Below are the substitution energy, change in volume per atom and distance to the site's neighbours of 10 point defects in crystals that contain arsenic. All values come from calculations with SevenNet-0+D3(BJ) in SevenNet 0.13.0.

```
crystal       crystal structure                                                                defect  substitution energy (eV)  change in volume (%)  mean distance to neighbours (Å)
Ga6AsP5                      R3                                            Si-doped, cell of 24 atoms                       0.4                 −1.27                           2.2848
Ga4As3P                     R3m  Si-doped, −0.5% biaxial strain in the (0001) plane, cell of 32 atoms                       0.5                 −0.43                           2.3791
In3As2P                    Pmm2                                            Ge-doped, cell of 24 atoms                       0.7                  1.44                           2.5930
In6SbAs5                   P3m1                                            Ge-doped, cell of 36 atoms                       0.6                  0.25                           2.6019
In3SbAs2                  I-4m2                                            Sn-doped, cell of 30 atoms                       0.3                 −0.09                           2.7516
Ga2SbAs                    P3m1                                            Ge-doped, cell of 36 atoms                       0.2                 −1.32                           2.4516
RbZn4As3                 P4/mmm                                            Sr-doped, cell of 32 atoms                      −1.0                 −2.21                           3.7630
Al4Ga4Sb5As3                 Cm                                             P-doped, cell of 32 atoms                      −0.7                 −2.52                           2.4009
Al2AsP                      R3m  Sn-doped, +1.2% biaxial strain in the (0001) plane, cell of 28 atoms                       1.6                  0.86                           2.6046
As2Te3                     R-3m                                             S-doped, cell of 35 atoms                       0.4                 −0.29                           3.0555
```

The largest change in volume per atom belongs to Ge-doped In3As2P, at 1.44 %. The smallest change in volume per atom belongs to P-doped Al4Ga4Sb5As3, at −2.52 %. As a tendency, a larger change in volume per atom goes with a higher substitution energy. A few crystals may depart from it.

Not every pair follows the tendency. Sn-doped In3SbAs2 has the larger change in volume per atom (−0.09 %, compared with −0.43 % for Si-doped Ga4As3P), yet its substitution energy is lower (0.3 eV, compared with 0.5 eV). The 3 crystals that contain indium have a mean change in volume per atom of 0.53 %. For the others, the mean is −1.03 %.

Defect energies here are for neutral defects, with atoms exchanged with the pure elements.